## Energy above the bulk, minimum direct gap and effective electron mass of sheets that contain selenium

I ran rVV10 calculations in the unnamed plane-wave code for 12 sheets that contain selenium. The table gives their energy above the bulk, minimum direct gap and effective electron mass.

```
crystal,form,energy above the bulk (J/m²),minimum direct gap (eV),electron mass (mₑ)
Ga4Se3S,2 layers,0.31,1.3,0.147
In2SeS,3 layers,0.32,0.7,0.160
Al2Se5,single layer,0.33,1.5,0.320
ScSiSe3,2 layers,0.36,1.4,0.646
Ag2WSe4,2 layers,0.40,1.3,0.625
PtSn2Se3S3,2 layers,0.42,1.0,1.144
Sb6Te4Se4S,2 layers,0.42,0.4,0.099
PbAs2Te2Se2,single layer,0.43,0.9,0.087
Mo2SeS3,2 layers,0.48,1.1,0.526
GeSe,3 layers,0.50,1.0,0.173
HfIn2Se3,single layer,0.52,0.6,0.491
PbSeO3,3 layers,1.02,2.8,0.464
```

The energy above the bulk of PbSeO3 is the highest here, 1.02 J/m². The energy above the bulk of Ga4Se3S is the lowest, 0.31 J/m². Energy above the bulk and minimum direct gap don't seem to be related here in any clear way.